### Table of minimum direct gaps for crystals of two elements

Calculations with LDA (VWN) in FLEUR provided the minimum direct gaps of the 16 crystals of two elements in the table. The calculations used crystal structures that had been relaxed with rev-vdW-DF2. The mean atomic mass is not a calculated result but follows directly from the chemical formula.

```
crystal    structure  mean atomic mass (u)  minimum direct gap (eV)
Tl2O            R-3m                   142                     0.46
SnSe2      CdI2 type                    92                     0.60
GeS             Cmcm                    52                     0.84
SiC         P6_3/mmc                    20                     0.92
AlP         P6_3/mmc                    29                     1.02
HgBr2       P4_2/nmc                   120                     1.07
HfSe2      CdI2 type                   112                     1.30
MoSe2            R3m                    85                     1.50
PbO           Pmn2_1                   112                     1.74
SiC            P-6m2                    20                     1.79
GeI2            R-3m                   109                     1.85
SnO           Pmn2_1                    67                     2.01
PbBr2         P6_3mc                   122                     2.31
PbBr2           R-3m                   122                     2.33
TlF             Pbcm                   112                     2.78
BN       zinc blende                    12                     8.68
```

The largest minimum direct gap in the table is found for BN, with 8.68 eV. The smallest minimum direct gap is that of Tl2O, with 0.46 eV. The data give no indication of a systematic dependence of the minimum direct gap on the mean atomic mass.